# Reading a table of crystals of space group R-3m: band gaps

Consider the following 14 crystals of space group R-3m. Their band gaps were calculated using Quantum ESPRESSO at the RPBE level, and the results are given in the table. It should be borne in mind that the atomic positions and cell shapes come from a prior relaxation with PBE. The mean atomic mass is not a result of the calculations. It follows directly from the chemical formula.

```
crystal    band gap (eV)  mean atomic mass (u)
K4ZnP2             1.143                 40.53
ScAlN2             0.860                 24.99
HfSiO4             3.894                 45.10
MnCdTe2            0.000                105.64
TiNb3N4            0.000                 47.83
ScGaN2             1.529                 35.67
BaMgC2O6           4.191                 28.17
GeBi2Te4           0.000                143.00
HfNb3N4            0.000                 64.15
ZrSiO4             3.988                 30.55
SnPbTe2            0.503                145.28
GeSb2Te4           0.000                118.08
ScInN2             1.925                 46.95
Pb8TeSeS6          0.613                128.53
```

Crystals with a larger band gap tend, on the whole, to have a lower mean atomic mass. This does not hold for every pair. Although the band gap of HfSiO4 (3.894 eV) is larger than that of ScAlN2 (0.860 eV), the mean atomic mass of HfSiO4 is higher: 45.10 u against 24.99 u. The 3 crystals that contain oxygen have a mean band gap of 4.024 eV, while the others average 0.598 eV.

It is usual for band gaps from RPBE to fall below the measured values.